## Calculated elastic constant C44 and lattice parameter a of crystals of space group P-4m2 that contain arsenic

We calculated the elastic constant C44 and lattice parameter a of 6 crystals of space group P-4m2 that contain arsenic with PET-OMat-S, using UPET, and collected the results in the table.

```
crystal      C44 (GPa)   a (Å)
In2AsP              38  4.2945
Al3GaSb2As2         42  4.2296
Na2CoNiAs2          21  4.0060
Ga2AsP              54  3.9795
Al2AsP              54  3.9725
Na2FeCoAs2          24  3.9282
```

Start with the extremes: the lattice parameter a is largest for In2AsP, at 4.2945 Å, and smallest for Na2FeCoAs2, at 3.9282 Å. Sorting by elastic constant C44 does not sort the crystals by lattice parameter a in any clear way, so the two seem unrelated in this table. Whether all of these crystals can be made is beyond what such calculations show, and some are only known on paper.